This entry collects the band gap, lattice parameter a and lattice parameter b of 12 crystals of space group Pc that contain oxygen. The values are results of r2SCAN calculations performed with VASP.

```
crystal,band gap (eV),a (Å),b (Å)
TiWO4,0.00,4.92,4.883
ZrTiO4,3.32,4.98,4.960
HfWO4,0.00,5.02,5.043
ZrWO4,0.00,5.05,5.054
ScTaO4,3.46,5.04,5.083
ZnCdSiGeO6,2.94,5.03,5.117
Li2AlGaO4,4.92,4.95,5.330
Na2ZnSiO4,3.89,5.23,5.445
ZnAg2SiO4,1.01,5.47,5.465
ScIn3O6,2.47,5.48,5.589
MgZn3O4,1.85,6.12,5.622
SiGeO4,5.05,5.11,7.051
```

As a rule, the lattice parameter a and the lattice parameter b rise together in this table, although individual crystals may depart from this. The tendency does not hold for ZrWO4 and Li2AlGaO4. With a lattice parameter a of 5.05 Å, ZrWO4 lies above Li2AlGaO4 at 4.95 Å, yet the lattice parameter b of ZrWO4 is smaller, with 5.054 Å against 5.330 Å. An additional case of this kind is given by ZnAg2SiO4 and SiGeO4, for which the larger lattice parameter a belongs to ZnAg2SiO4 (5.47 Å, compared with 5.11 Å for SiGeO4), whereas the lattice parameter b of ZnAg2SiO4 is smaller (5.465 Å, compared with 7.051 Å). The lattice parameter a ranges from 4.92 Å for TiWO4 to 6.12 Å for MgZn3O4. Replacing one element by the next heavier member of its group does not alter the lattice parameter a in a consistent direction, as TiWO4 4.92 Å, ZrWO4 5.05 Å, HfWO4 5.02 Å shows.